# Crystals of space group C222: calculated lattice parameter b, lattice parameter c and band gap

Listed below are the lattice parameter b, lattice parameter c and band gap of 10 crystals of space group C222, as calculated using RPBE and the SIESTA 5.4.2 code.

```
crystal    b (Å)  c (Å)  band gap (eV)
Al8CuAg3   8.972  8.957           0.00
CuAg3Au8   9.964  8.705           0.00
Nb2WGe6    8.737  6.849           0.00
Ta2WGe6    8.749  6.829           0.00
Hf2SnO6   10.745  6.815           3.45
V2WGe6     8.505  6.734           0.00
ZrSi2O6    9.983  6.065           5.25
HfSi2O6    9.918  6.037           5.17
Si2SnO6    9.570  5.926           2.98
TiSi2O6    9.512  5.879           4.05
```

For the 5 crystals that contain oxygen, the mean band gap amounts to 4.18 eV. The remaining crystals average 0.00 eV. The lattice parameter c tends to be smaller where the band gap is larger, although the trend is not strict. An exception is ZrSi2O6: its band gap (5.25 eV) is larger than that of Si2SnO6 (2.98 eV), yet its lattice parameter c (6.065 Å) is larger than that of Si2SnO6 (5.926 Å).